### The lattice parameter c, volume per atom, formation energy and lattice parameter b of crystals of space group F222

For a first look at crystals of space group F222, the table shows the lattice parameter c, volume per atom, formation energy and lattice parameter b of 19 of them, as calculated with PBE in GPAW.

| crystal | c (Å) | volume per atom (Å³) | formation energy (eV/atom) | b (Å) |
|---|---|---|---|---|
| TaNbSi4 | 8.69 | 14.8 | -0.4887 | 8.513 |
| ZrTiSi4 | 8.79 | 15.5 | -0.5309 | 8.512 |
| HfTaSi4 | 8.80 | 15.4 | -0.4811 | 8.502 |
| TiWSi4 | 8.57 | 13.9 | -0.4194 | 8.312 |
| ZnCdBi4 | 12.64 | 33.5 | 0.0905 | 12.358 |
| HfNiSi2Ge2 | 9.18 | 15.8 | -0.0693 | 8.175 |
| TiMoSi2Ge2 | 8.66 | 14.8 | -0.3549 | 8.517 |
| ZrNbSi4 | 8.83 | 15.6 | -0.5559 | 8.530 |
| TiTaSi4 | 8.63 | 14.5 | -0.5152 | 8.347 |
| ZnCdAs4 | 11.49 | 24.1 | -0.0887 | 10.933 |
| ZrHfSi4 | 8.95 | 16.5 | -0.5407 | 8.668 |
| ScVAl2Sb2 | 9.38 | 19.3 | -0.1721 | 9.168 |
| NbAl4Mo | 9.13 | 16.2 | -0.1679 | 8.433 |
| TiSiGe | 8.71 | 15.2 | -0.4648 | 8.471 |
| GaIn3Te2Se2 | 11.76 | 30.1 | -0.3188 | 11.654 |
| HfVAl2Sb2 | 9.36 | 19.1 | -0.1424 | 9.133 |
| TaNiSi2Ge2 | 9.33 | 15.0 | 0.0251 | 8.166 |
| ScVSi4 | 8.64 | 14.6 | -0.3715 | 8.334 |
| HfTiSi2Ge2 | 8.88 | 16.2 | -0.4439 | 8.662 |

Crystals with a larger volume per atom mostly have a larger lattice parameter c as well. Here is one case that does not fit: the volume per atom is 15.6 Å³ for ZrNbSi4 and 15.0 Å³ for TaNiSi2Ge2, while the lattice parameter c is 8.83 Å for ZrNbSi4 and 9.33 Å for TaNiSi2Ge2, so ZrNbSi4 has the smaller lattice parameter c of the two. The volume per atom runs from 13.9 Å³ for TiWSi4 up to 33.5 Å³ for ZnCdBi4.